### Calculated band gaps of crystals that contain silicon

The band gaps of 10 crystals that contain silicon are given below. These values come from calculations with HSE06@PBE in GPAW. The crystal structures were relaxed beforehand with PBE. Note on the mass column: it comes from the formula alone, not from the calculations.

```
crystal                band gap (eV)  mean atomic mass (u)
ZrHfSiGeO8 (I-4)                6.12                  41.5
SiGeO4 (P2/c)                   4.73                  27.5
ZnSiN2 (P2_1/c)                 4.41                  30.4
CdSiO3 (C2/m)                   3.78                  37.7
ZrSi3Ge2N8 (C2/m)               2.33                  30.9
MgSiAs2 (I-42d)                 1.84                  50.6
Si9Sn (I-4)                     1.15                  37.1
CaSiGe2S5 (Cm)                  1.14                  41.5
Si7Ge8Sn (Cm)                   0.94                  56.0
Si3Ge4Sn (I2_12_12_1)           0.93                  61.7
```

Of all the crystals, ZrHfSiGeO8 has the largest band gap, with 6.12 eV. At the other end stands Si3Ge4Sn, with 0.93 eV. The band gap and the mean atomic mass are roughly opposed here. A larger band gap generally comes with a lower mean atomic mass. An example against the trend is ZrHfSiGeO8 compared with ZrSi3Ge2N8. With 6.12 eV against 2.33 eV, ZrHfSiGeO8 has the larger band gap. Its mean atomic mass, however, is higher: 41.5 u against 30.9 u. The mean band gap depends on the group. It is 4.88 eV for the 3 crystals that contain oxygen. It is 1.82 eV for those that do not.